Computed degree of spin polarisation near the Fermi level, density and net spin moment per atom in crystals that contain iron

The following table gives the degree of spin polarisation near the Fermi level, density and net spin moment per atom of 9 crystals that contain iron. Every value in it was calculated with PBEsol in GPAW.

| crystal | degree of spin polarisation (%) | density (g/cm³) | net moment per atom (μB) |
|---|---|---|---|
| FeCuSi2 (Pmn2_1) | 25 | 5.94 | 0.2 |
| MnFe2PdPt2 (P4/mmm) | 31 | 13.40 | 1.7 |
| FeMo2B2 (P4/mbm) | 33 | 8.75 | 0.3 |
| KBaFe4As4 (C2/m) | 33 | 6.12 | 0.2 |
| MnFe2Ni5Pt2 (P4mm) | 34 | 11.86 | 1.2 |
| CrFeSb2 (P-3m1) | 56 | 8.23 | 0.6 |
| FeCo2Sn3 (Cmmm) | 60 | 8.82 | 0.3 |
| Fe2Pb (P6_3/mmc) | 63 | 11.62 | 1.5 |
| Fe4Co5Pt (Cmmm) | 63 | 10.21 | 1.9 |

Where the density is higher, the net spin moment per atom is mostly larger as well. Not every pair fits. For MnFe2Ni5Pt2 and Fe4Co5Pt the density is 11.86 g/cm³ and 10.21 g/cm³, the net spin moment per atom 1.2 μB and 1.9 μB, so MnFe2Ni5Pt2 has the smaller net spin moment per atom in spite of its higher density. Of the crystals in the table, MnFe2PdPt2 has the highest density (13.40 g/cm³) and FeCuSi2 the lowest (5.94 g/cm³).